## Comparing films with (110) faces by work function and surface energy

For each of 17 films with (110) faces, the table gives the work function and surface energy, computed with PBEsol using the ABINIT code.

| crystal | crystal structure | film | work function (eV) | surface energy (J/m²) |
|---|---|---|---|---|
| Li(110) | bcc | 12.1 Å | 3.27 | 0.50 |
| LiAl(110) | Fd-3m | 8.9 Å | 4.12 | 0.84 |
| LiMgPtSn(110) | F-43m | 6.8 Å | 4.03 | 1.00 |
| Li2ScAg2(110) | C2/m | 10.4 Å | 2.78 | 1.03 |
| Al(110) | I4/mmm | 4.0 Å | 4.48 | 1.16 |
| LaP(110) | rock salt | 12.7 Å | 3.31 | 1.28 |
| CeS(110) | rock salt | 11.9 Å | 2.45 | 1.40 |
| ScAuSn(110) | half-Heusler | 6.8 Å | 4.42 | 1.45 |
| TiAg(110) | P4/nmm | 4.1 Å | 4.01 | 1.73 |
| ZnNi(110) | P4/mmm | 5.7 Å | 4.65 | 1.91 |
| Ti(110) | fcc | 14.3 Å | 3.41 | 2.05 |
| WSiGe(110) | I4mm | 4.6 Å | 4.56 | 2.14 |
| Ti2AlMo(110) | Heusler | 4.4 Å | 4.28 | 2.28 |
| Ta(110) | bcc | 13.9 Å | 4.83 | 2.59 |
| TiAlRu2(110) | Heusler | 4.3 Å | 4.70 | 2.59 |
| TiWSi4(110) | F222 | 8.1 Å | 4.37 | 2.63 |
| W(110) | bcc | 6.7 Å | 4.93 | 3.67 |

Where the surface energy is higher, the work function is usually larger as well. One pair that breaks the pattern is Ti(110) and Al(110). Although Ti(110) has a higher surface energy (2.05 J/m², compared with 1.16 J/m² for Al(110)), its work function is smaller (3.41 eV, compared with 4.48 eV). The work function spans the range from 2.45 eV for CeS(110) to 4.93 eV for W(110).